This table holds distance to the site's neighbours and change in volume per atom of 12 point defects in crystals that contain nitrogen. None of it is measured. I calculated everything with r2SCAN+D4 in the unnamed plane-wave code.

```
crystal     crystal structure                      defect  mean distance to neighbours (Å)  change in volume (%)
BaCuN                    C2/c   P-doped, cell of 36 atoms                           2.1256                 3.389
AlGa3In2N6               P3m1   O-doped, cell of 36 atoms                           2.0480                 0.699
AlGa3PN3                   Cm                    8.33% Zn                           2.1074                −0.814
AlGaAsN                  Pmm2                     12.5% C                           2.0084                 0.516
CdCN2                    R-3m                    6.25% Ga                           2.0970                −1.349
InN                  wurtzite   P-doped, cell of 48 atoms                           1.7002                −1.559
Ga6PN5                     Cm                       10% C                           1.9295                 0.343
Zn3N2                    Ia-3   P-doped, cell of 40 atoms                           2.3578                 3.378
GaN               zinc blende   F-doped, cell of 32 atoms                           2.2312                 1.617
Li4HN                  I4_1/a   C-doped, cell of 60 atoms                           2.1298                 1.389
Al2GaInN4                  Cm   S-doped, cell of 32 atoms                           2.2854                 4.577
CuBC4N4                 P-43m  Al-doped, cell of 40 atoms                           1.8235                −1.264
```

The change in volume per atom and the distance to the site's neighbours tend to rise together in this table. Compare Ga6PN5 with 10% C and CdCN2 with 6.25% Ga. The change in volume per atom of Ga6PN5 with 10% C is larger (0.343 % against −1.349 %), but its distance to the site's neighbours, 1.9295 Å, is smaller than that of CdCN2 with 6.25% Ga, 2.0970 Å. S-doped Al2GaInN4 has the largest change in volume per atom in the table, 4.577 %. P-doped InN has the smallest, −1.559 %.